## Results for films with (100) faces: band gap and ionisation energy

Listed below are 10 films with (100) faces with their band gap and ionisation energy, as obtained from PBE calculations in CP2K. Relaxed structures from LDA served as input for the calculations reported here.

| crystal | crystal structure | film | band gap (eV) | ionisation energy (eV) |
|---|---|---|---|---|
| Si2GeSn(100) | Pmma | 6.0 Å, H-capped | 0.83 | 4.5 |
| Zr2TeSO2(100) | P2_1 | 11.6 Å | 1.04 | 5.2 |
| ScInN2(100) | C2/m | 6.8 Å | 1.46 | 4.0 |
| Cs2TiIBrCl4(100) | I4mm | 7.4 Å | 1.58 | 6.3 |
| Ga2S3(100) | Imm2 | 12.6 Å | 1.95 | 5.9 |
| HfTiO4(100) | P-42_1m | 9.3 Å | 3.01 | 7.6 |
| HfO2(100) | P4_2/nmc | 8.8 Å | 3.47 | 5.2 |
| ZrHfO4(100) | Pmmn | 7.1 Å | 3.51 | 5.8 |
| ZrO2(100) | Pca2_1 | 7.8 Å | 3.69 | 7.3 |
| RbGaF4(100) | I-4m2 | 7.4 Å | 5.23 | 8.6 |

The ionisation energy and the band gap largely increase together: the larger the band gap, the higher the ionisation energy in most cases. An exception to this tendency is HfO2(100): its band gap is larger than that of Cs2TiIBrCl4(100) (3.47 eV against 1.58 eV), yet its ionisation energy is lower (5.2 eV against 6.3 eV). Among the listed crystals, the band gap of RbGaF4(100) is largest and that of Si2GeSn(100) is smallest, with 5.23 eV and 0.83 eV respectively.